Crystals of space group C2/m that contain magnesium: calculated bulk modulus, maximum zone-centre phonon frequency without LO shift and volume per atom

I ran PET-OMat-S calculations in UPET 0.3.1 for 11 crystals of space group C2/m that contain magnesium, and the table below gives the bulk modulus, maximum zone-centre phonon frequency without LO shift and volume per atom that came out of them. The mean atomic mass is listed only for reference, since it follows from the formula rather than from the calculations.

| crystal | mean atomic mass (u) | bulk modulus (GPa) | max. phonon at Γ, no LO shift (cm⁻¹) | volume per atom (Å³) |
|---|---|---|---|---|
| Mg2MnB6 | 18.71 | 224 | 884.5 | 8.8 |
| MgNiO2 | 28.75 | 163 | 574.4 | 9.5 |
| Mg5SeS4 | 32.87 | 71 | 307.2 | 18.4 |
| CsYMg8 | 41.63 | 19 | 254.9 | 30.0 |
| Mg4ZnPd | 44.84 | 50 | 280.9 | 18.6 |
| MgNiPd2O4 | 44.98 | 126 | 613.5 | 11.6 |
| MgCo2Sn2S2 | 63.39 | 62 | 462.1 | 17.8 |
| Sr2CaMgCu4As4 | 66.12 | 62 | 233.1 | 20.6 |
| MgAlMo4 | 72.51 | 144 | 340.5 | 16.3 |
| LiMgAgTe2 | 78.86 | 29 | 281.5 | 29.5 |
| Sr2CaMgCu4Sb4 | 81.74 | 46 | 209.6 | 23.8 |

The volume per atom and the bulk modulus broadly run against each other here, so that a larger volume per atom usually comes with a lower bulk modulus. Mg5SeS4 and MgCo2Sn2S2 go against the trend. With a volume per atom of 18.4 Å³, Mg5SeS4 lies above MgCo2Sn2S2 at 17.8 Å³, while its bulk modulus is higher, at 71 GPa against 62 GPa. The bulk modulus ranges from 19 GPa for CsYMg8 up to 224 GPa for Mg2MnB6.